The values in the following table are the density and volume per atom of 12 crystals that contain palladium. I obtained them from r2SCAN calculations carried out in VASP. Mean atomic masses are taken from the formula of each crystal. They are not calculated results.

| crystal | structure | mean atomic mass (u) | density (g/cm³) | volume per atom (Å³) |
|---|---|---|---|---|
| PdGeO2 | Imma | 52.76 | 6.60 | 13.3 |
| BaPd4O8 | R-3m | 53.15 | 5.50 | 16.0 |
| Ba2PdF6 | I4/mmm | 55.01 | 5.80 | 15.7 |
| Ti3Pd5 | P4/mmm | 84.46 | 9.10 | 15.4 |
| Ni2Pd4Ge3 | Amm2 | 84.55 | 10.04 | 14.0 |
| Pd2Ge | P-62m | 95.16 | 10.48 | 15.1 |
| Ag2PdSn | P2_1/m | 110.22 | 10.29 | 17.8 |
| BaPd2Sb2 | P4/mmm | 118.74 | 7.61 | 25.9 |
| TlPd3 | I4/mmm | 130.91 | 13.09 | 16.6 |
| AuPd | P4/nmm | 151.69 | 15.50 | 16.3 |
| PdBi | Cmc2_1 | 157.70 | 12.16 | 21.5 |
| LuPdBi | half-Heusler | 163.46 | 11.25 | 24.1 |

I find the largest volume per atom for BaPd2Sb2 and the smallest for PdGeO2, at 25.9 Å³ and 13.3 Å³ respectively. I see a general tendency for the mean atomic mass to be higher in crystals whose volume per atom is larger.

The mean atomic mass of BaPd4O8 is lower than that of Ni2Pd4Ge3 (53.15 u against 84.55 u), even though BaPd4O8 has the larger volume per atom (16.0 Å³ against 14.0 Å³). Among the crystals that contain germanium, 3 in all, the volume per atom averages 14.1 Å³. The remaining crystals average 18.8 Å³.